We have now calculated the density and volume per atom for 16 crystals that contain oxygen, using r2SCAN+rVV10 in VASP, and the results are collected in the table.

```
crystal,density (g/cm³),volume per atom (Å³)
K8TiPbO8 (P1),3.28,19.6
TiO2 (P4_2/nmc),4.54,9.7
BaCaTi2O6 (Amm2),5.03,12.2
BaCaTi2O6 (P4mm),5.08,12.1
Ge4TeSeO2 (Pm),5.34,20.6
V2TeI2O (P4mm),6.02,23.0
Zr4GeO10 (I4/mmm),6.24,10.6
Ba2TaBiO6 (Pmm2),7.30,17.3
ReO3 (ReO3 type),7.31,13.3
SrPbO2 (P4mm),7.74,17.5
PbTiO3 (P4mm),8.03,12.5
TiBiO3 (R3m),8.09,12.5
CdPbO2 (P4mm),8.53,17.1
HfO2 (CdI2 type),8.61,13.5
Hf3TiO8 (P-4m2),9.31,10.6
HfO2 (P4_2/nmc),10.75,10.8
```

Knowing the density of a crystal in this table tells us little about its volume per atom. The density follows directly from two numbers: the mean atomic mass in u and the volume per atom in Å³. Their ratio, times 1.6605, is the density in g/cm³. At the top end of the density column is HfO2 (P4_2/nmc) (10.75 g/cm³), and at the bottom end is K8TiPbO8 (3.28 g/cm³). The mean density is 9.56 g/cm³ among the 3 crystals that contain hafnium and 6.35 g/cm³ among those that don't.